Calculated maximum shift of a host atom, outward shift of the neighbours and defect formation energy of point defects in crystals that contain iron

The table below contains 7 point defects in crystals that contain iron, together with their maximum shift of a host atom, outward shift of the neighbours and defect formation energy as calculated in UPET with PET-OMat-S.

\begin{tabular}{lrrrrr}
\hline
crystal & crystal structure & defect & max. shift of a host atom (Å) & mean outward shift of neighbours (Å) & defect formation energy (eV) \\
\hline
MnFe3 & P4/mmm & Mn vacancy, cell of 31 atoms & 0.06 & -0.061 & 2.0 \\
MnFeNi & I4mm & Ni-on-Mn antisite, cell of 54 atoms & 0.02 & -0.003 & -0.2 \\
Fe3Ni & Cu3Au type & Fe vacancy, cell of 31 atoms & 0.11 & -0.057 & 1.6 \\
FeNi6Os & C2/m & Ni vacancy (next to 2 Fe, 8 Ni and 2 Os), cell of 31 atoms & 0.06 & -0.036 & 1.6 \\
FeCo & P4/mmm & Fe vacancy, −3.6\% biaxial strain in the (001) plane, cell of 31 atoms & 0.04 & -0.030 & 1.6 \\
FeCoNi & P3m1 & Ni-on-Fe antisite, +1.5\% biaxial strain in the (0001) plane, cell of 27 atoms & 0.02 & -0.008 & -0.2 \\
BaAl9Fe2 & P6/mmm & Al vacancy (2-fold site), cell of 23 atoms & 0.09 & -0.091 & 2.5 \\
\hline
\end{tabular}

The outward shift of the neighbours broadly runs against the maximum shift of a host atom: where the maximum shift of a host atom is larger, the outward shift of the neighbours is mostly smaller. An exception is found in the Fe vacancy in Fe3Ni and the Mn vacancy in MnFe3: although the maximum shift of a host atom of the Fe vacancy in Fe3Ni is larger (0.11 Å against 0.06 Å), its outward shift of the neighbours is larger than that of the Mn vacancy in MnFe3 (−0.057 Å against −0.061 Å). The defects are neutral, and their energies refer to atoms exchanged with the pure elements.